## Computed density of states near the Fermi level, density and mean nearest-neighbour distance for a set of crystals that contain aluminium

The entries of the following table give the density of states near the Fermi level, density and mean nearest-neighbour distance of 8 crystals that contain aluminium, as computed with PBE in the unnamed plane-wave code. Volumes calculated with PBE tend to be slightly larger than measured, so that the densities come out slightly too low.

| crystal | DOS within 0.2 eV of the Fermi level (states/eV per atom) | density (g/cm³) | mean nearest-neighbour distance (Å) |
|---|---|---|---|
| AlPt (P3m1) | 0.386 | 11.90 | 2.580 |
| AlCu3 (Fm-3m) | 0.277 | 7.20 | 2.535 |
| AlIn2Sb3 (P-3m1) | 0.626 | 6.30 | 2.965 |
| AlIn (CsCl type) | 0.466 | 5.23 | 3.082 |
| AlSn (C2/m) | 0.537 | 5.19 | 2.821 |
| VAl2Ge (P4/mmm) | 0.587 | 4.88 | 2.738 |
| Al4AsPTe3 (P-6m2) | 0.294 | 4.12 | 2.625 |
| SrAl2GaSi (P-3m1) | 0.306 | 3.38 | 2.701 |

Neither a rising nor a falling tendency of the density with the mean nearest-neighbour distance can be made out in these data. Among all entries, the highest density is found for AlPt and the lowest density for SrAl2GaSi, with values of 11.90 g/cm³ and 3.38 g/cm³ respectively.